### Calculated maximum atomic spin moment, density of states near the Fermi level and change in volume per atom of tin-doped crystals

The table below listed the maximum atomic spin moment, density of states near the Fermi level and change in volume per atom of 6 tin-doped crystals, all calculated with r2SCAN+rVV10 in the unnamed code.

| crystal | crystal structure | defect | max. spin moment of an atom (μB) | DOS within 0.4 eV of the Fermi level (states/eV per atom) | change in volume (%) |
|---|---|---|---|---|---|
| FeGe2 | I4/mcm | Sn-doped, cell of 24 atoms | 2.052 | 0.40 | 3.002 |
| MnGe2Te4 | R-3m | Sn-doped, cell of 28 atoms | 4.037 | 0.37 | 2.037 |
| MnAlGe | P4/nmm | Sn-doped, cell of 24 atoms | 2.715 | 0.36 | 2.549 |
| VO2 | P4_2/mnm | Sn-doped, cell of 24 atoms | 1.178 | 0.37 | 3.194 |
| Fe3Ge | Fm-3m | Sn-doped, cell of 32 atoms | 2.729 | 0.78 | 2.132 |
| FeCo2Ge | Heusler | Sn-doped, cell of 32 atoms | 3.155 | 0.26 | 1.786 |

When the crystals were compared by maximum atomic spin moment and by change in volume per atom, a larger maximum atomic spin moment was mostly matched by a smaller change in volume per atom. One exception was Sn-doped MnGe2Te4. Its maximum atomic spin moment of 4.037 μB was larger than the 3.155 μB of Sn-doped FeCo2Ge, but its change in volume per atom of 2.037 % was larger than the 1.786 % of Sn-doped FeCo2Ge. Reading down the column, we found the largest maximum atomic spin moment for Sn-doped MnGe2Te4 (4.037 μB) and the smallest maximum atomic spin moment for Sn-doped VO2 (1.178 μB).